The substitution energy and change in volume per atom were calculated for 7 aluminium-doped crystals. The method is PBE. The program is VASP.

| crystal | crystal structure | defect | substitution energy (eV) | change in volume (%) |
|---|---|---|---|---|
| CdZnS2 | P-4m2 | Al-doped, cell of 32 atoms | 0.054 | −0.2 |
| Rh3IrO8 | C2/m | Al-doped, cell of 24 atoms | −4.947 | −1.6 |
| Ge | P6_3/mmc | Al-doped, cell of 32 atoms | 0.233 | 0.1 |
| Si5GeN8 | Pm | Al-doped, cell of 28 atoms | 1.333 | 1.7 |
| CoNi2RuSi8 | P2/m | Al-doped, cell of 24 atoms | 2.448 | 3.8 |
| InPt5P | P4/mmm | Al-doped, cell of 28 atoms | −1.164 | −1.3 |
| MgZnO2 | Ama2 | Al-doped, cell of 32 atoms | −2.479 | −0.1 |

The substitution energy and the change in volume per atom tend to rise together. A higher substitution energy mostly goes with a larger change in volume per atom. The tendency does not hold for Al-doped CdZnS2 and Al-doped MgZnO2. The substitution energy of Al-doped CdZnS2 is higher (0.054 eV, against −2.479 eV for Al-doped MgZnO2). Its change in volume per atom is smaller (−0.2 %, against −0.1 %). The substitution energy ranges from −4.947 eV for Al-doped Rh3IrO8 to 2.448 eV for Al-doped CoNi2RuSi8.

We treat neutral defects only. The energies assume exchange of atoms with the pure elements.